## Substitution energy, change in volume per atom and distance to the site's neighbours of bismuth-doped crystals

The table contains 11 bismuth-doped crystals. For each crystal it shows the substitution energy, change in volume per atom and distance to the site's neighbours, calculated with PBE+D3(BJ) in VASP.

```
crystal     crystal structure                                                                 defect  substitution energy (eV)  change in volume (%)  mean distance to neighbours (Å)
TaS2                 P6_3/mmc                                             Bi-doped, cell of 24 atoms                     2.220                   2.2                            3.008
HfTiTe2Se2               P2/m                                             Bi-doped, cell of 24 atoms                     2.168                   0.8                            2.995
PbI2                CdI2 type  Bi-doped, −0.75% biaxial strain in the (0001) plane, cell of 27 atoms                     1.856                  -0.7                            3.175
Ta2TeSe3                 P3m1                                             Bi-doped, cell of 36 atoms                     1.725                   0.6                            2.930
ScVTe2Se2               P-6m2                                             Bi-doped, cell of 24 atoms                     1.542                   2.9                            2.860
ZrHf2TeSe5               P3m1                                             Bi-doped, cell of 36 atoms                     1.345                  -0.3                            3.072
In4TeSeS2                P3m1                                             Bi-doped, cell of 32 atoms                     1.088                  -0.3                            2.924
ZrSn2Se5S                P3m1                                             Bi-doped, cell of 36 atoms                     0.931                   1.0                            2.830
TiSn3Se8                P-3m1                                             Bi-doped, cell of 36 atoms                     0.871                   0.7                            2.847
HfTiSn2S8                  Cm                                             Bi-doped, cell of 24 atoms                     0.854                   1.7                            2.681
TiSnSe4                  P2/m                                             Bi-doped, cell of 24 atoms                     0.352                   1.2                            2.861
```

Bi-doped PbI2 has the largest distance to the site's neighbours, 3.175 Å. Bi-doped HfTiSn2S8 has the smallest, 2.681 Å. The substitution energy and the distance to the site's neighbours tend to rise together: a higher substitution energy usually goes with a larger distance to the site's neighbours. Bi-doped ZrSn2Se5S and Bi-doped TiSnSe4 do not follow this tendency. Bi-doped ZrSn2Se5S has the higher substitution energy (0.931 eV against 0.352 eV), but its distance to the site's neighbours is smaller (2.830 Å against 2.861 Å). The 4 crystals that contain tin have a mean distance to the site's neighbours of 2.805 Å. The mean for the other crystals is 2.995 Å. The defects are neutral, and their energies are for atoms exchanged with the pure elements.